Table of band gaps: crystals that contain phosphorus

Listed here are the band gaps of 6 crystals that contain phosphorus, as obtained from SCAN0 calculations run in VASP. The calculations used structures that had first been relaxed with r2SCAN. One column, the mean atomic mass, comes from the formula rather than from the calculations.

| crystal | structure | mean atomic mass (u) | band gap (eV) |
|---|---|---|---|
| Na4PC4N3 | Fmm2 | 18 | 5.59 |
| Na4P3C4N | Fmm2 | 21 | 4.48 |
| Na2PC2N | Pmm2 | 19 | 4.30 |
| NaPC | Pmmn | 22 | 4.11 |
| AlGaIn2P4 | P-4m2 | 56 | 3.10 |
| LiMgP | half-Heusler | 21 | 3.08 |

Of the crystals in the table, Na4PC4N3 has the largest band gap (5.59 eV) and LiMgP the smallest (3.08 eV). If one sorts the crystals by band gap, the mean atomic mass mostly moves the other way: a larger band gap tends to come with a lower mean atomic mass. The tendency does not hold for NaPC and LiMgP. With 4.11 eV against 3.08 eV, NaPC has the larger band gap, but with 22 u against 21 u, its mean atomic mass is higher.